Crystals of space group P4/mmm: computed density of states near the Fermi level, elastic constant C13 and Poisson's ratio

The table lists the density of states near the Fermi level, elastic constant C13 and Poisson's ratio of 8 crystals of space group P4/mmm, which we calculate with PBE in the unnamed plane-wave code.

| crystal | DOS within 0.2 eV of the Fermi level (states/eV per atom) | C13 (GPa) | Poisson's ratio |
|---|---|---|---|
| La2TlCdAg4 | 0.72 | 53.4 | 0.414 |
| GaInS2 | 0.39 | 38.2 | 0.328 |
| K2IrMoO6 | 0.40 | 71.5 | 0.259 |
| CaLa2CdAg4 | 0.80 | 44.6 | 0.382 |
| LaZnPt2 | 0.40 | 97.9 | 0.392 |
| AlInPt5 | 0.65 | 150.3 | 0.359 |
| CoSnPF | 0.64 | 32.3 | 0.295 |
| Li2MgSb | 0.21 | 11.6 | 0.175 |

Among the crystals, La2TlCdAg4 reaches the highest Poisson's ratio with 0.414, while Li2MgSb shows the lowest Poisson's ratio with 0.175. The density of states near the Fermi level and the Poisson's ratio tend to move together: where the density of states near the Fermi level is higher, the Poisson's ratio is usually higher too.

A case that does not fit is the comparison of AlInPt5 (density of states near the Fermi level 0.65 states/eV per atom, Poisson's ratio 0.359) with LaZnPt2 (density of states near the Fermi level 0.40 states/eV per atom, Poisson's ratio 0.392), where the higher density of states near the Fermi level is accompanied by a lower Poisson's ratio. For the 3 crystals that contain lanthanum, the mean Poisson's ratio is 0.396, compared with 0.283 for the rest.